VASP 6.6.1 calculations with PBE+D3(BJ) gave the density of states near the Fermi level, formation energy, density and mean nearest-neighbour distance of the 8 crystals of space group Pm tabulated below.

```
crystal     DOS within 0.2 eV of the Fermi level (states/eV per atom)  formation energy (eV/atom)  density (g/cm³)  mean nearest-neighbour distance (Å)
ZrTiTe2Se2                                                      0.317                       -1.00              6.2                                2.651
LuNbSe6                                                         0.252                       -0.86              6.9                                2.597
ZrVTe2Se2                                                       0.520                       -0.77              6.5                                2.619
HfSnTe2S2                                                       0.277                       -0.74              6.3                                2.655
ZrPtTe2Se2                                                      0.154                       -0.72              8.0                                2.617
HfSnP2Br2                                                       0.312                       -0.62              5.8                                2.606
Pt2TeSe2S                                                       0.260                       -0.38              9.6                                2.491
GaAsSe2S2                                                       0.493                       -0.18              4.9                                2.463
```

Where the density of states near the Fermi level is higher, the density is mostly lower. The tendency fails for ZrVTe2Se2 compared with HfSnP2Br2: density of states near the Fermi level 0.520 states/eV per atom against 0.312 states/eV per atom, yet density 6.5 g/cm³ against 5.8 g/cm³, so its density is higher despite its higher density of states near the Fermi level.

The density averages 7.3 g/cm³ among the 5 crystals that contain tellurium and 5.9 g/cm³ among the others. Pt2TeSe2S has the highest density in the table (9.6 g/cm³), GaAsSe2S2 the lowest density (4.9 g/cm³).